We calculated Fermi velocity and volume per atom for 14 crystals of two elements with PBEsol, using Quantum ESPRESSO, and put the results in the table below.

| crystal | structure | mean Fermi velocity (×10⁵ m/s) | volume per atom (Å³) |
|---|---|---|---|
| VB | Cmcm | 3.92 | 8.85 |
| V2C | CdI2 type | 2.23 | 10.57 |
| Co3Rh | R-3m | 3.04 | 11.47 |
| NbCo | WC type | 3.22 | 13.89 |
| PtRh | I4_1/amd | 3.81 | 14.25 |
| AlPd3 | Cu3Au type | 3.52 | 14.29 |
| TiPd | CsCl type | 3.68 | 15.37 |
| ScPd | CsCl type | 6.30 | 17.37 |
| HfPt | CsCl type | 6.53 | 17.80 |
| CuSe | zinc blende | 5.52 | 19.63 |
| InAg | R-3m | 12.14 | 19.99 |
| Cd2Au | antifluorite | 11.45 | 22.16 |
| GaSb | rock salt | 11.77 | 23.07 |
| BaLi2 | P6/mmm | 4.31 | 36.35 |

Roughly speaking, crystals with a higher Fermi velocity tend to have a larger volume per atom too. It doesn't hold for VB compared with NbCo. Its Fermi velocity is higher (3.92 ×10⁵ m/s against 3.22 ×10⁵ m/s), yet its volume per atom, at 8.85 Å³, is smaller than that of NbCo, at 13.89 Å³. There's a further exception with BaLi2 and HfPt. The Fermi velocity of HfPt (6.53 ×10⁵ m/s) is higher than that of BaLi2 (4.31 ×10⁵ m/s), and yet the volume per atom of HfPt, 17.80 Å³, is smaller than that of BaLi2, 36.35 Å³. BaLi2 has the largest volume per atom here, 36.35 Å³. At the other end is VB, with 8.85 Å³.